SIESTA 5.4.2 calculations with PBEsol provided the maximum gap near the Fermi level and maximum atomic spin moment of the 10 point defects in crystals that contain hafnium in the table. The structures used here had been relaxed previously with a separate method, PBE.

| crystal | crystal structure | defect | max. gap near the Fermi level (eV) | max. spin moment of an atom (μB) |
|---|---|---|---|---|
| ZrHfO4 | Cmmm | Zr vacancy, cell of 23 atoms | 3.6 | 0.8 |
| Y2Hf2O7 | Fd-3m | Bi-doped, cell of 44 atoms | 2.3 | 0.2 |
| HfO2 | I4_1/amd | Hf vacancy, cell of 29 atoms | 3.9 | 0.6 |
| HfGeO4 | I4_1/a | Ge vacancy, cell of 23 atoms | 3.3 | 0.7 |
| ZrHf2MoO8 | Amm2 | O vacancy (site 2 of 6), cell of 23 atoms | 1.3 | 1.7 |
| Hf2SiGeO8 | I-4 | 12.5% N | 2.7 | 0.7 |
| Sr2Hf7O16 | R-3 | Nb-doped, cell of 25 atoms | 3.6 | 0.6 |
| BaHf2PbO6 | Pmm2 | Hf vacancy, cell of 29 atoms | 2.6 | 0.5 |
| MgHfTa2O8 | P2 | Ta vacancy (site 1 of 2), cell of 23 atoms | 3.2 | 0.9 |
| HfSiGe2Sn4O16 | Fmmm | Sn vacancy (site 1 of 2), cell of 23 atoms | 1.5 | 0.5 |

The largest and smallest values of the maximum atomic spin moment are those of the O vacancy in ZrHf2MoO8 (1.7 μB) and Bi-doped Y2Hf2O7 (0.2 μB). No clear relation between the maximum atomic spin moment and the maximum gap near the Fermi level is apparent in the table.